On the change in volume per atom, distance to the site's neighbours, substitution energy and density of states near the Fermi level of point defects in crystals that contain rhodium

For 7 point defects in crystals that contain rhodium, the change in volume per atom, distance to the site's neighbours, substitution energy and density of states near the Fermi level were calculated in the unnamed plane-wave code with r2SCAN+rVV10, and the table collects the results.

```
crystal     crystal structure                                                              defect  change in volume (%)  mean distance to neighbours (Å)  substitution energy (eV)  DOS within 0.4 eV of the Fermi level (states/eV per atom)
RhMo                     R-3m  Pt-doped, −1% biaxial strain in the (0001) plane, cell of 32 atoms                  0.18                            2.737                    −0.279                                                        0.9
MnAl2FeRh4             P4/mmm                                          Mg-doped, cell of 32 atoms                  0.13                            2.617                     0.012                                                        0.2
Cr3Rh                   Pm-3n                                          Ni-doped, cell of 32 atoms                 −0.99                            2.483                    −0.020                                                        1.3
ThRh2Si2               I4/mmm                                          Bi-doped, cell of 25 atoms                  3.53                            2.686                     2.530                                                        0.5
Al4RhRu3                Im-3m                                          Pt-doped, cell of 32 atoms                  0.28                            2.610                    −0.381                                                        0.6
CaRh2             cubic Laves                                          Pt-doped, cell of 24 atoms                  0.33                            2.669                    −1.075                                                        0.8
Al4Ni3Rh               P4/mmm                                          Co-doped, cell of 32 atoms                 −0.22                            2.456                     0.377                                                        0.5
```

Bi-doped ThRh2Si2 had the largest change in volume per atom, 3.53 %, and Ni-doped Cr3Rh the smallest, −0.99 %. Where the change in volume per atom was larger, the distance to the site's neighbours was usually larger too. This did not hold for Pt-doped CaRh2 and Pt-doped RhMo. Pt-doped CaRh2 had a larger change in volume per atom (0.33 %, against 0.18 % for Pt-doped RhMo), and yet its distance to the site's neighbours was smaller: 2.669 Å against 2.737 Å.

Energies were computed for neutral defects, with the pure elements as the reference for exchanged atoms.